Using SIESTA with vdW-DF-C09, we obtained the lattice parameters a of 9 crystals of the NiAs type, listed in the table below. The mean atomic mass is not a result of the calculations. It follows directly from the formula.

| crystal | a (Å) | mean atomic mass (u) |
|---|---|---|
| BN | 2.4948 | 12.4 |
| TiSi | 2.8649 | 38.0 |
| MgO | 2.9465 | 20.2 |
| TiGe | 3.5628 | 60.2 |
| NiAs | 3.6260 | 66.8 |
| MgS | 3.6467 | 28.2 |
| MgSe | 3.8547 | 51.6 |
| TiSn | 3.8701 | 83.3 |
| NiTe | 3.9916 | 93.1 |

No crystal in the table exceeds the lattice parameter a of NiTe, and none falls below that of BN. In most pairs of crystals, the one with the larger lattice parameter a also has the higher mean atomic mass. An exception appears between MgS (lattice parameter a 3.6467 Å, mean atomic mass 28.2 u) and TiGe (lattice parameter a 3.5628 Å, mean atomic mass 60.2 u). The lattice parameter a is larger for MgS, but its mean atomic mass is lower. MgSe and NiAs do not follow the tendency either. MgSe reaches the larger lattice parameter a of the two (3.8547 Å against 3.6260 Å), yet its mean atomic mass (51.6 u) is lower than that of NiAs (66.8 u). Going down the group in the series MgO 2.9465 Å, MgS 3.6467 Å, MgSe 3.8547 Å, the lattice parameter a increases at every step.